We calculated Poisson's ratio, maximum atomic spin moment, volume per atom and shear modulus for 14 crystals of four elements with PBEsol in the unnamed plane-wave code, and the results are collected in the table below.

| crystal | Poisson's ratio | max. spin moment of an atom (μB) | volume per atom (Å³) | shear modulus (GPa) |
|---|---|---|---|---|
| KMnAgCl6 (P312) | 0.36 | 2.749 | 27.203 | 4.71 |
| BaSrMn2F12 (R-3m) | 0.32 | 2.476 | 12.955 | 24.15 |
| Nb2VWO8 (Cmm2) | 0.31 | 1.227 | 11.050 | 109.36 |
| K4Na2MnCl8 (I4/mmm) | 0.31 | 4.333 | 28.819 | 8.07 |
| Ba2TlRuO6 (Fm-3m) | 0.31 | 1.629 | 14.276 | 59.31 |
| SrMnSeO6 (P312) | 0.29 | 2.429 | 12.437 | 55.80 |
| SrMnSO6 (P312) | 0.29 | 2.446 | 11.579 | 62.57 |
| FeCu3Se2S2 (Cmm2) | 0.28 | 2.486 | 19.067 | 20.29 |
| K2Na4MnCl8 (I4/mmm) | 0.28 | 4.333 | 26.272 | 10.38 |
| Ba2ZrRuO6 (Fm-3m) | 0.27 | 1.052 | 13.470 | 96.97 |
| FeTeO4F (C2/c) | 0.24 | 3.793 | 14.184 | 26.89 |
| Hf2CrCN2 (P3m1) | 0.22 | 1.779 | 10.680 | 171.21 |
| FeSO4F (C2/c) | 0.21 | 3.837 | 12.055 | 37.37 |
| Ti2Co3Pt2Ir (C2/m) | 0.20 | 0.946 | 13.022 | 135.71 |

- Sorting by shear modulus mostly sorts by maximum atomic spin moment in reverse: crystals with a higher shear modulus generally show a smaller maximum atomic spin moment.
- Hf2CrCN2 and Ba2ZrRuO6 are a case where it does not hold. Hf2CrCN2 has 171.21 GPa for shear modulus and Ba2ZrRuO6 has 96.97 GPa, yet the maximum atomic spin moment of Hf2CrCN2 is larger, at 1.779 μB against 1.052 μB.
- Likewise, FeSO4F has a higher shear modulus than FeCu3Se2S2 (37.37 GPa against 20.29 GPa), but a maximum atomic spin moment that is larger (3.837 μB against 2.486 μB).